For this exercise we computed the ionisation energy and band gap of 12 films that contain strontium with PBE0@PBE, using GPAW 26.7.0, and collected the results in the following table. All calculations start from structures that were relaxed with PBE in a previous step.

| crystal | crystal structure | film | ionisation energy (eV) | band gap (eV) |
|---|---|---|---|---|
| SrS(110) | rock salt | 8.6 Å | 5.3 | 3.9 |
| SrPbCl4(11-20) | R-3m | 7.5 Å | 7.7 | 5.5 |
| SrCa2F6(110) | – | 10 Å, F at the surface | 10.1 | 9.2 |
| SrCaH4(100) | Pmn2_1 | 9.3 Å | 5.4 | 4.8 |
| SrI2(001) | Pnma | 8.5 Å | 7.4 | 4.0 |
| SrCa2Cl2F4(110) | – | 10 Å, Cl at the surface | 10.0 | 7.6 |
| Sr2NF(11-20) | R-3m | 7.6 Å | 3.5 | 2.1 |
| SrCaTeS(11-20) | R3m | 6.6 Å | 5.0 | 2.8 |
| SrCa2Br2F4(110) | – | 10 Å, Br at the surface | 8.8 | 6.2 |
| SrMoO4(001) | I4_1/a | 6.1 Å | 8.7 | 6.4 |
| SrCO3(110) | Pnma | 11.2 Å | 7.4 | 5.9 |
| SrMgS2(001) | – | 12 Å, Mg at the surface | 7.0 | 3.3 |

As for the band gap, the two ends of the range are marked by SrCa2F6(110) with 9.2 eV and by Sr2NF(11-20) with 2.1 eV. Crystals with a higher ionisation energy tend to have a larger band gap as well. Contrary to this tendency, SrPbCl4(11-20) has a higher ionisation energy than SrCO3(110) (7.7 eV against 7.4 eV), while its band gap is smaller (5.5 eV against 5.9 eV). If we split the table into the 3 crystals that contain sulfur and the remaining ones, the mean band gap is 3.3 eV for the first group and 5.7 eV for the second.